The following table covers 15 crystals that contain strontium. It shows their calculated density and volume per atom, obtained with PBEsol in VASP. Keep in mind that the mean atomic mass is fixed by the formula. It is not an outcome of the calculations.

| crystal | density (g/cm³) | volume per atom (Å³) | mean atomic mass (u) |
|---|---|---|---|
| SrCd (CsCl type) | 5.3 | 31.56 | 100 |
| NaSrI3 (cubic perovskite) | 3.3 | 50.12 | 98 |
| Rb3Sr (Cu3Au type) | 1.9 | 75.44 | 86 |
| Sr3Ca (Fm-3m) | 2.6 | 48.29 | 76 |
| Sr3Mg (Cu3Au type) | 2.8 | 43.13 | 72 |
| Sr2SeS (R-3m) | 4.2 | 28.26 | 72 |
| BaSrO2 (R-3m) | 5.6 | 18.96 | 64 |
| Sr2C (antifluorite) | 4.3 | 24.31 | 62 |
| SrCuSi (P6_3/mmc) | 4.5 | 22.07 | 60 |
| SrCl2 (P3m1) | 2.6 | 33.67 | 53 |
| SrO (wurtzite) | 4.3 | 20.05 | 52 |
| SrGe2O5 (Pnma) | 5.6 | 11.52 | 39 |
| SrTiO3 (I4/mcm) | 5.2 | 11.80 | 37 |
| SrB6 (Pm-3m) | 3.5 | 10.40 | 22 |
| SrSiH6 (P-1) | 2.7 | 9.52 | 15 |

The volume per atom and the mean atomic mass tend to move together. A crystal with a larger volume per atom usually has a higher mean atomic mass as well. The tendency does not hold everywhere. Take Sr3Ca and SrCd. The volume per atom of Sr3Ca is 48.29 Å³ and that of SrCd is 31.56 Å³, so Sr3Ca has the larger volume per atom. Even so, the mean atomic mass of Sr3Ca is lower than that of SrCd, 76 u compared with 100 u. Likewise, compare SrCl2 with BaSrO2. The volume per atom is larger for SrCl2, at 33.67 Å³ rather than 18.96 Å³. The mean atomic mass does not follow this order. It is lower for SrCl2, 53 u against 64 u. It helps to look at a subset. Among the crystals, 4 contain oxygen. Their mean volume per atom is 15.58 Å³, against 34.25 Å³ for the remaining ones.